**The densities of states near the Fermi level of crystals of four elements**

None of the numbers in this table were measured. They are the densities of states near the Fermi level of 11 crystals of four elements, computed with optB88-vdW in CP2K. The crystal structures used here had been relaxed beforehand with a different method, PBE+D3(BJ). The mean atomic mass was not computed in the calculations but derived from the formula.

| crystal | structure | mean atomic mass (u) | DOS within 0.2 eV of the Fermi level (states/eV per atom) |
|---|---|---|---|
| ReMoSe2S2 | P-6m2 | 84.04 | 0.389 |
| ZrHfSnTe6 | P3m1 | 128.22 | 0.316 |
| ReMoSeS3 | P3m1 | 76.22 | 0.412 |
| TiPdMoS6 | Cm | 49.18 | 0.199 |
| Cd2Ge2P3Cl3 | C2/m | 56.94 | 0.289 |
| ZrHf2Te2Se4 | C2/m | 113.25 | 0.141 |
| ReMoTe2S2 | P3m1 | 100.25 | 0.443 |
| ReMo2Se3S3 | Cm | 79.02 | 0.466 |
| NbInP2I2 | P2/m | 87.25 | 0.537 |
| Ga2Au2Se3S | P3m1 | 100.29 | 0.574 |
| ReMoSe2S2 | Cm | 84.04 | 0.414 |

Among these crystals, no consistent link between the mean atomic mass and the density of states near the Fermi level stands out. Of all the crystals in the table, Ga2Au2Se3S has the highest density of states near the Fermi level, at 0.574 states/eV per atom, and ZrHf2Te2Se4 has the lowest, at 0.141 states/eV per atom.

Whether every crystal listed here can actually be made is a question these calculations do not answer, and some of them have so far existed only in theory.